We calculated lattice parameter b, bulk modulus and lattice parameter c for 6 crystals of space group P-1 that contain selenium with PET-OMAD-S, using UPET 0.3.1, and put the results in the table below.

```
crystal    b (Å)  bulk modulus (GPa)   c (Å)
Tl2SnSe3   7.217               16.57  7.9554
WSnTe2Se2  7.689               27.47  7.9271
Sb4Te3Se3  7.178               31.77  9.9749
RhSb2Se8   6.247               46.33  6.5580
Rh2SbSe8   6.111               56.77  6.2450
TaVSe5     7.109               57.51  7.9026
```

Of all the crystals listed, TaVSe5 comes out with the highest bulk modulus, 57.51 GPa, while Tl2SnSe3 has the lowest, 16.57 GPa. Crystals with a higher bulk modulus mostly have a smaller lattice parameter b. One exception is WSnTe2Se2 against Tl2SnSe3: WSnTe2Se2 has the higher bulk modulus (27.47 GPa versus 16.57 GPa), but its lattice parameter b is larger, 7.689 Å versus 7.217 Å.